**Table of change in volume per atom, maximum gap near the Fermi level and distance to the site's neighbours for indium-doped crystals**

For 9 indium-doped crystals, the table gives the change in volume per atom, maximum gap near the Fermi level and distance to the site's neighbours, all calculated in tblite at the GFN1-xTB level.

| crystal | crystal structure | defect | change in volume (%) | max. gap near the Fermi level (eV) | mean distance to neighbours (Å) |
|---|---|---|---|---|---|
| Si2GeN4 | Pm | In-doped, cell of 28 atoms | 3.24 | 3.1 | 2.1000 |
| GeC | R3m | In-doped, cell of 30 atoms | 0.93 | 2.9 | 2.2099 |
| SiGe | Cm | In-doped, cell of 30 atoms | 0.69 | 0.3 | 2.6822 |
| BAs | zinc blende | In-doped, cell of 54 atoms | 3.23 | 1.0 | 2.4013 |
| SiGe2C3 | Cm | In-doped, cell of 36 atoms | 0.56 | 0.5 | 2.3021 |
| Si5SnC6 | Cm | In-doped, cell of 36 atoms | 1.74 | 2.5 | 2.2457 |
| Si7SnC8 | F-43m | In-doped, cell of 32 atoms | 1.96 | 1.8 | 2.2306 |
| GeSiC2 | R3m | In-doped, cell of 28 atoms | 1.88 | 0.8 | 2.2463 |
| Si | I4_1/amd | In-doped, +1% biaxial strain in the (001) plane, cell of 54 atoms | 0.47 | 0.2 | 2.6604 |

On the whole, a larger maximum gap near the Fermi level goes along with a smaller distance to the site's neighbours in this table. In-doped SiGe and In-doped Si go against the trend. With 0.3 eV against 0.2 eV, In-doped SiGe has the larger maximum gap near the Fermi level, yet its distance to the site's neighbours of 2.6822 Å is larger than the 2.6604 Å of In-doped Si. The mean distance to the site's neighbours is 2.2469 Å across the 5 crystals that contain carbon, compared with 2.4610 Å across the others.